Worked example on crystals of space group R3m: minimum direct gap and volume per atom

We calculated the minimum direct gap and volume per atom for 8 crystals of space group R3m with PBE in VASP. The results are given in the table.

```
crystal     minimum direct gap (eV)  volume per atom (Å³)
K2TiWO6                       2.157                  12.7
Sc4GaN5                       2.366                  14.1
B2SbAs                        1.266                  16.2
Ga3B2P5                       0.906                  17.1
Mg2Zn5CdS8                    1.706                  21.6
Mg2Zn3Se5                     1.459                  24.9
Zn2Pb3SeS4                    1.052                  25.9
KAgIBr                        2.201                  33.8
```

At one end of the range stood KAgIBr, with a volume per atom of 33.8 Å³, the largest volume per atom in the table. At the other end stood K2TiWO6, with 12.7 Å³. Knowing the minimum direct gap of a crystal in this set did not tell us much about its volume per atom.

As is usual for PBE, the volumes were probably slightly too large and the densities slightly too low. Calculations of this kind did not show whether all of these crystals can be made, and some of them exist only on paper.